Calculated refractive index, shear modulus, longitudinal speed of sound and static permittivity of crystals that contain barium

I have now computed refractive index, shear modulus, longitudinal speed of sound and static permittivity for 13 crystals that contain barium with PBE, running VASP, and the results are collected in the following table.

```
crystal       structure  long-wavelength refractive index  shear modulus (GPa)  longitudinal speed of sound (km/s)  static relative permittivity
Ba3CdF8           Pm-3m                             1.569                   12                               3.922                         11.42
BaScAlB2O7           R3                             1.626                   22                               6.085                          6.58
Ba3CaCl8          Pm-3m                             1.716                   10                               3.690                         10.65
BaCNClO          P2_1/m                             1.719                   15                               3.708                          8.48
BaBe3O4           P-62c                             1.830                   76                               7.398                          8.48
BaTiAlBO6            R3                             1.851                   23                               5.539                         13.18
Ba2SnO4            Pbam                             2.088                   35                               4.655                         17.35
BaSr3S4           Pm-3m                             2.169                   30                               4.812                         13.89
BaSrTiSnO6         Pmm2                             2.217                   81                               6.295                         39.85
BaS2               C2/c                             2.235                   14                               3.782                         10.47
Ba4TiSn3O12       Im-3m                             2.262                   92                               6.287                         45.46
BaSrHfTiO6        F-43m                             2.312                  100                               6.644                        137.10
BaSr2Ti2SnO9       P3m1                             2.337                   96                               7.064                        367.35
```

Of the crystals in the table, BaSrHfTiO6 has the highest shear modulus (100 GPa) and Ba3CaCl8 the lowest shear modulus (10 GPa). As far as I can see, the longitudinal speed of sound tends to follow the shear modulus: where the shear modulus is higher, the longitudinal speed of sound is usually higher too. I note an exception in Ba2SnO4 compared with BaScAlB2O7: its shear modulus is higher (35 GPa versus 22 GPa), while its longitudinal speed of sound is lower (4.655 km/s versus 6.085 km/s). Averaged over the 5 crystals that contain titanium, the shear modulus is 78 GPa. For the rest it is 27 GPa.